Using UPET with PET-OMat-S, the mean nearest-neighbour distance and elastic constant C11 were calculated for 12 crystals of three elements. The table shows the results.

| crystal | structure | mean nearest-neighbour distance (Å) | C11 (GPa) |
|---|---|---|---|
| GdInPb | P6_3/mmc | 3.21 | 47 |
| MgHfHg6 | P-6m2 | 3.04 | 63 |
| InAgAu3 | P3m1 | 2.79 | 91 |
| Nb6InTl | Pm-3 | 2.73 | 158 |
| TiNb4Ru5 | P4/mmm | 2.73 | 317 |
| Al2CuIr | P4mm | 2.54 | 102 |
| YCoS3 | cubic perovskite | 2.42 | 112 |
| Al5AsP4 | I-4 | 2.39 | 131 |
| ZrHf3N4 | R-3m | 2.26 | 420 |
| In8AsN7 | R3 | 2.21 | 150 |
| Ti4CN3 | Pm-3m | 2.14 | 528 |
| TaSiC2 | P-4m2 | 1.97 | 311 |

A higher elastic constant C11 mostly goes with a smaller mean nearest-neighbour distance in this table. Compare TiNb4Ru5 with Al5AsP4. The elastic constant C11 of TiNb4Ru5 is higher (317 GPa against 131 GPa), while its mean nearest-neighbour distance is larger (2.73 Å against 2.39 Å).

Ti4CN3 has the highest elastic constant C11 in the table, 528 GPa, and GdInPb the lowest, 47 GPa. With almost equal elastic constant C11, 317 GPa for TiNb4Ru5 and 311 GPa for TaSiC2, the two crystals still differ clearly in mean nearest-neighbour distance, 2.73 Å against 1.97 Å.